**Comparing longitudinal speed of sound and Young's modulus among crystals of space group Pc that contain oxygen**

The table below lists the longitudinal speed of sound and Young's modulus of 7 crystals of space group Pc that contain oxygen. All values were calculated with PBEsol in VASP 6.6.1.

| crystal | longitudinal speed of sound (km/s) | Young's modulus (GPa) |
|---|---|---|
| HfWN2O2 | 6.025 | 304 |
| LuTaO4 | 5.132 | 183 |
| ScTaO4 | 6.469 | 250 |
| TaSbO4 | 4.226 | 125 |
| SnSiO4 | 3.077 | 31 |
| Pt2GeCO2 | 3.881 | 121 |
| ZrGeO4 | 7.336 | 228 |

The table suggests a connection between longitudinal speed of sound and Young's modulus. Crystals with a higher longitudinal speed of sound usually show a higher Young's modulus as well. Not every crystal fits this picture. For ZrGeO4 the longitudinal speed of sound is 7.336 km/s, which is higher than the 6.025 km/s of HfWN2O2, but for HfWN2O2 the Young's modulus is 304 GPa, and that of ZrGeO4, 228 GPa, is lower. Among these crystals, the Young's modulus is highest for HfWN2O2 and lowest for SnSiO4, with values of 304 GPa and 31 GPa respectively.